Computed volume per atom and band gap of crystals of space group P-4m2

Below are volume per atom and band gap of 13 crystals of space group P-4m2, calculated with PBE+D3 using CP2K.

| crystal | volume per atom (Å³) | band gap (eV) |
|---|---|---|
| Cd2SeS | 27.053 | 0.760 |
| Zn2TeSe | 25.814 | 0.976 |
| B2PN | 8.662 | 0.532 |
| CdHgI4 | 41.975 | 1.474 |
| Ga2AsP | 21.975 | 0.847 |
| Ga2SbAs | 26.528 | 0.000 |
| LiAlCl4 | 20.122 | 1.633 |
| SiGe2C | 16.764 | 0.000 |
| Mg2CdAsP | 20.929 | 0.000 |
| AlGa2InP4 | 21.874 | 1.354 |
| AlInAs2 | 25.847 | 0.573 |
| AlInP2 | 23.051 | 1.653 |
| SiGeSn2 | 28.783 | 0.000 |

Similar volumes per atom (27.053 Å³ for Cd2SeS, 26.528 Å³ for Ga2SbAs) do not bring similar band gaps here: 0.760 eV against 0.000 eV. Band gap does not follow volume per atom in any clear way here. For the 4 entries that contain aluminium, the mean band gap comes to 1.303 eV, while the rest come to 0.510 eV. With PBE+D3, calculated band gaps tend to fall below measured values.